The defect formation energy and maximum shift of a host atom given here for 6 germanium interstitials are calculated values, obtained with SevenNet-0 in SevenNet 0.13.0.

```
crystal    crystal structure                                                                       defect  defect formation energy (eV)  max. shift of a host atom (Å)
Si5GeN8                   Pm                                            Ge interstitial, cell of 29 atoms                          3.21                          0.073
Mg4SiGeO8               P3m1                                            Ge interstitial, cell of 29 atoms                          4.62                          0.446
HfSi4GeN8                I-4                                            Ge interstitial, cell of 29 atoms                          4.74                          1.148
SiGe                    P3m1  Ge interstitial, +1.5% biaxial strain in the (0001) plane, cell of 25 atoms                          2.24                          1.274
Si3Ge                     R3                                            Ge interstitial, cell of 25 atoms                          2.31                          1.283
Si8Ge5Sn                 R3m                                            Ge interstitial, cell of 43 atoms                          1.45                          1.815
```

A general tendency is observed for the defect formation energy to fall as the maximum shift of a host atom rises. One departure is seen for the Ge interstitial in HfSi4GeN8, whose maximum shift of a host atom of 1.148 Å is larger than the 0.073 Å of the Ge interstitial in Si5GeN8, while its defect formation energy of 4.74 eV is higher than the 3.21 eV of the Ge interstitial in Si5GeN8. The highest defect formation energy in the table is found for the Ge interstitial in HfSi4GeN8 (4.74 eV), the lowest for the Ge interstitial in Si8Ge5Sn (1.45 eV).

All defects are taken as neutral. Their energies are given for atoms exchanged with the pure elements.